**Table of mean nearest-neighbour distance and transverse speed of sound for crystals that contain silicon**

Listed below are 18 crystals that contain silicon together with their mean nearest-neighbour distance and transverse speed of sound, as obtained from calculations with PET-OMat-S in UPET. The column for mean atomic mass requires no calculation, since it is determined by the chemical formula.

```
crystal       structure  mean nearest-neighbour distance (Å)  transverse speed of sound (km/s)  mean atomic mass (u)
Ni3Pt5Si3Ge          Pm                                 2.37                              1.58                 109.0
HgRu2Si          P4/mmm                                 2.61                              2.38                 107.7
Ru4SiSn3             R3                                 2.53                              2.38                  98.6
ZnCu2SiSe4          I-4                                 2.38                              2.39                  67.1
PdPt3Si4             Cc                                 2.44                              2.39                 100.5
Pd4Si3Ge         Cmc2_1                                 2.47                              2.47                  72.8
TiIrSi2          Pmc2_1                                 2.41                              2.49                  74.1
Si4Ge3SnPbC3         Cm                                 2.10                              2.50                  57.7
Zr3Hf4IrSi8          Pm                                 2.57                              2.92                  87.8
Ni4RuSi10          Immm                                 2.35                              2.98                  41.1
Ti3NbSi4           Pmmm                                 2.60                              3.38                  43.6
ZrTaCo4Si4         Cmmm                                 2.35                              3.43                  62.0
Si7Pb                Pm                                 2.40                              3.49                  50.5
Si11Ge             C222                                 2.48                              3.53                  31.8
Mn2GaCo4Si       P4/mmm                                 2.44                              3.53                  55.4
Si4GeSn           I-4m2                                 2.43                              3.54                  50.6
NbVW2Si5             Cm                                 2.64                              3.59                  72.4
Ti3Si3N8             R3                                 1.79                              3.96                  24.3
```

Of all crystals listed, Ti3Si3N8 shows the highest transverse speed of sound (3.96 km/s). At the other end of the range stands Ni3Pt5Si3Ge, with 1.58 km/s. Crystals with a higher mean atomic mass tend to have a lower transverse speed of sound, although the relation is not strict.

Against this tendency, NbVW2Si5 has a higher mean atomic mass than Ni4RuSi10 (72.4 u and 41.1 u) but a higher transverse speed of sound (3.59 km/s and 2.98 km/s). The crystals Pd4Si3Ge and NbVW2Si5 have nearly the same mean atomic mass (72.8 u and 72.4 u) but clearly different values of transverse speed of sound (2.47 km/s and 3.59 km/s).